I calculated the minimum optical phonon frequency, lattice parameter a and band gap of 8 crystals of space group P3m1 that contain selenium with r2SCAN. The program used was the unnamed code. The results are collected in the table. The mean atomic mass follows from the formula alone. No calculation was needed for it.

```
crystal       mean atomic mass (u)  min. optical phonon at Γ (cm⁻¹)  a (Å)  band gap (eV)
Hg6Te3Se2S                  148.03                            13.12  4.480           0.00
Hg2SeS                      128.05                            17.61  4.279           0.00
Cd3TeSe2                    103.80                            27.45  4.438           0.56
Zn3CdTe3Se                   96.29                            28.95  4.308           0.70
MgCd5Se6                     88.35                            22.10  4.321           1.31
Zn2Cd2TeSe2S                 84.15                            28.32  4.183           0.28
MgZnSe2                      61.91                            55.88  4.103           2.24
MgZn5Se2S4                   53.12                            33.56  3.904           2.22
```

The table spans values of the minimum optical phonon frequency from 13.12 cm⁻¹ to 55.88 cm⁻¹. The top value is found for MgZnSe2. The bottom value is found for Hg6Te3Se2S. The mean atomic mass and the minimum optical phonon frequency seem to move in opposite directions. There may be exceptions to this. The trend does not hold for Cd3TeSe2 and MgCd5Se6. Cd3TeSe2 has a mean atomic mass of 103.80 u, while MgCd5Se6 has 88.35 u. However, Cd3TeSe2 has a minimum optical phonon frequency of 27.45 cm⁻¹, which is higher than the 22.10 cm⁻¹ of MgCd5Se6. Of the crystals in the table, 4 contain zinc. Their mean minimum optical phonon frequency is 36.68 cm⁻¹. The mean minimum optical phonon frequency of all others is 20.07 cm⁻¹.